### Computed change in volume per atom, gap between filled and empty levels and distance to the site's neighbours of selected gallium-doped crystals that contain nitrogen

Using PBEsol in Quantum ESPRESSO, I worked out the change in volume per atom, gap between filled and empty levels and distance to the site's neighbours for 8 gallium-doped crystals that contain nitrogen, and these calculated values make up the table below.

| crystal | crystal structure | defect | change in volume (%) | gap between filled and empty levels (eV) | mean distance to neighbours (Å) |
|---|---|---|---|---|---|
| ZnSiN2 | R3m | Ga-doped, cell of 28 atoms | 1.0 | 0.0 | 1.84 |
| SiGe5N8 | R-3m | Ga-doped, cell of 28 atoms | 0.7 | 0.0 | 1.93 |
| CaGeN2 | I-42d | Ga-doped, cell of 32 atoms | -0.1 | 0.0 | 1.94 |
| InN | wurtzite | Ga-doped, cell of 36 atoms | -1.6 | 0.0 | 1.99 |
| ScN | P6_3/mmc | Ga-doped, cell of 32 atoms | -1.0 | 0.5 | 2.14 |
| ScAlInN3 | P3m1 | Ga-doped, cell of 24 atoms | 0.8 | 1.6 | 2.16 |
| Sc3InN4 | C2/m | Ga-doped, cell of 32 atoms | -1.6 | 0.6 | 2.20 |
| Y3Sc3InN7 | R3m | Ga-doped, cell of 42 atoms | -0.5 | 0.4 | 2.29 |

There is a general tendency for the distance to the site's neighbours to be larger where the gap between filled and empty levels is larger. Ga-doped ScAlInN3 and Ga-doped Y3Sc3InN7 are a case where the tendency fails, since Ga-doped ScAlInN3 has the larger gap between filled and empty levels (1.6 eV compared with 0.4 eV) but a distance to the site's neighbours that is smaller (2.16 Å compared with 2.29 Å).